The mean nearest-neighbour distance and band gap of 12 crystals of space group Fm-3m that contain fluorine were computed at the r2SCAN level with GPAW. The table below collects the results. Mean atomic masses were taken from the formulas and did not come from the calculations.

```
crystal    mean atomic mass (u)  mean nearest-neighbour distance (Å)  band gap (eV)
NaPF6                     20.99                                1.704          8.293
Na2LiAlF6                 19.39                                1.990          7.739
Rb2SiF6                   34.78                                1.995          8.253
Na3AlF6                   20.99                                2.036          6.988
Rb2CoF6                   38.21                                2.111          0.934
Na2ScCuF6                 26.85                                2.195          0.273
K2PbF6                    44.38                                2.274          4.370
Rb2InAgF6                 50.76                                2.315          2.279
K3InF6                    34.61                                2.332          6.097
K2TeBrF6                  39.97                                2.387          0.000
YF3                       36.48                                2.389          6.525
Cs2RbAgF6                 57.31                                2.389          0.000
```

As a tendency, the mean nearest-neighbour distance was larger for crystals with a higher mean atomic mass. One exception was Rb2InAgF6: its mean atomic mass was higher than that of YF3 (50.76 u against 36.48 u), yet its mean nearest-neighbour distance was smaller (2.315 Å against 2.389 Å).